Table of electron affinity, ionisation energy and minimum direct gap, films that contain selenium

7 films that contain selenium are listed below with their electron affinity, ionisation energy and minimum direct gap. All values were calculated with PBE+D3(BJ) in GPAW 26.7.0. All structures had been relaxed with r2SCAN prior to the calculations.

| crystal | crystal structure | film | electron affinity (eV) | ionisation energy (eV) | minimum direct gap (eV) |
|---|---|---|---|---|---|
| MgSe(110) | zinc blende | 8.4 Å | 3.492 | 6.3 | 2.818 |
| BeSe(110) | zinc blende | 3.7 Å | 1.361 | 6.2 | 4.800 |
| MgCdSe2(11-20) | R3m | 8.6 Å | 4.002 | 6.0 | 2.014 |
| Zn2CdSeS2(11-20) | P3m1 | 7.9 Å | 3.956 | 5.9 | 1.908 |
| CdSe(10-10) | wurtzite | 3.8 Å | 3.592 | 5.5 | 1.935 |
| TlCuSe2(110) | I-42d | 4.1 Å | 4.565 | 4.9 | 0.291 |
| Na4SeS(101) | P4/mmm | 3.8 Å | 1.756 | 3.9 | 2.192 |

In most cases, the minimum direct gap is smaller where the electron affinity is larger. One case against the trend: for MgSe(110) the electron affinity is 3.492 eV and the minimum direct gap is 2.818 eV, for Na4SeS(101) the electron affinity is 1.756 eV and the minimum direct gap is 2.192 eV. The larger electron affinity here comes with the larger minimum direct gap. Range of the minimum direct gap: from 0.291 eV for TlCuSe2(110) to 4.800 eV for BeSe(110).